Here we turn to 9 crystals of space group R3m that contain fluorine, whose formation energy, mean nearest-neighbour distance and band gap were calculated with rev-vdW-DF2. All calculations were made in VASP, and the table below sets out the results.

| crystal | formation energy (eV/atom) | mean nearest-neighbour distance (Å) | band gap (eV) |
|---|---|---|---|
| TlSbPF | -0.789 | 2.618 | 0.000 |
| CuBiNF | -0.228 | 2.345 | 0.000 |
| Ga2PF | -0.998 | 2.306 | 0.870 |
| NiBrF | -1.021 | 2.261 | 0.406 |
| KScH2F2 | -1.986 | 2.147 | 3.367 |
| NaScH2F2 | -1.975 | 2.105 | 3.229 |
| ScInH2F2 | -1.558 | 2.040 | 0.766 |
| ScAuH2F2 | -1.510 | 1.932 | 0.000 |
| ScCuH2F2 | -1.475 | 1.920 | 0.000 |

On the whole, the formation energy is lower where the band gap is larger. This is a tendency, not a strict law. The tendency does not hold for Ga2PF and ScAuH2F2. Here the crystal with the larger band gap, Ga2PF (0.870 eV against 0.000 eV), has the higher formation energy: -0.998 eV/atom against -1.510 eV/atom.

These calculations do not tell us whether every crystal listed can be made. Some of them have so far existed only on paper.